Calculated elastic constant C12 and product of resistivity and mean free path for crystals that contain indium

For 13 crystals that contain indium, the elastic constant C12 and product of resistivity and mean free path were calculated with PBEsol using VASP. The values are given below.

```
crystal     structure  C12 (GPa)  resistivity × mean free path (×10⁻¹⁶ Ω m²)
InAgPt2        P4/mmm      146.9                                       18.97
LuIn3      Cu3Au type       46.5                                       10.61
InCu4Ag         F-43m      109.4                                        9.12
Sc3InN          Pm-3m       55.5                                       19.90
Sc3In      Cu3Au type       48.8                                       11.52
In4Pt           Im-3m       52.1                                        9.04
InPd5           P-62m      155.6                                       10.09
InNiAu2         I-4m2      151.5                                        9.36
In2Pb    antifluorite       36.9                                       21.77
Ga2InCu        P4/mmm       55.1                                        5.97
GaInAs2          R-3m       53.4                                        8.37
In3Rh2          P-3m1      101.9                                       10.04
In3Pd2          P-3m1       84.4                                       14.57
```

In terms of product of resistivity and mean free path, In2Pb comes out on top with 21.77 ×10⁻¹⁶ Ω m², and Ga2InCu at the bottom with 5.97 ×10⁻¹⁶ Ω m². In this set of crystals, product of resistivity and mean free path and elastic constant C12 do not appear to be related in any clear way. Similar product of resistivity and mean free path does not mean similar elastic constant C12 here: InCu4Ag and In4Pt are at 9.12 ×10⁻¹⁶ Ω m² and 9.04 ×10⁻¹⁶ Ω m² in product of resistivity and mean free path, but at 109.4 GPa and 52.1 GPa in elastic constant C12.